### Density of states near the Fermi level and formation energy across crystals that contain lithium

The numbers below are calculated, not measured. They give density of states near the Fermi level and formation energy for 8 crystals that contain lithium, from PBEsol runs in SIESTA. The mean atomic mass follows from the formula alone. The calculations don't give it.

```
crystal     structure  DOS within 0.2 eV of the Fermi level (states/eV per atom)  mean atomic mass (u)  formation energy (eV/atom)
Li4CdAu2Sn        R3m                                                      0.242                 81.60                       −0.48
Li3Ge           Fm-3m                                                      0.321                 23.36                       −0.36
Li2Ga2HgAs       P3m1                                                      0.178                 71.47                       −0.34
Li4GaIn2Sb       R-3m                                                      0.313                 56.11                       −0.34
Li2ScAg2         C2/m                                                      0.455                 54.92                       −0.16
LiIn2Ru       Heusler                                                      0.500                 84.41                       −0.14
CaLi2          I4/mmm                                                      0.766                 17.99                        0.00
Li3La           Fm-3m                                                      1.190                 39.93                        0.22
```

Formation energy and density of states near the Fermi level tend to go together. Where the formation energy is higher, the density of states near the Fermi level is usually higher too. The trend breaks for Li2Ga2HgAs and Li3Ge. Their formation energies are −0.34 eV/atom and −0.36 eV/atom, their densities of states near the Fermi level 0.178 states/eV per atom and 0.321 states/eV per atom. So Li2Ga2HgAs has the higher formation energy but a lower density of states near the Fermi level. Li3La has the highest density of states near the Fermi level, at 1.190 states/eV per atom. Li2Ga2HgAs has the lowest, at 0.178 states/eV per atom.

The calculations say nothing about whether each crystal can be made. Some of them exist only on paper.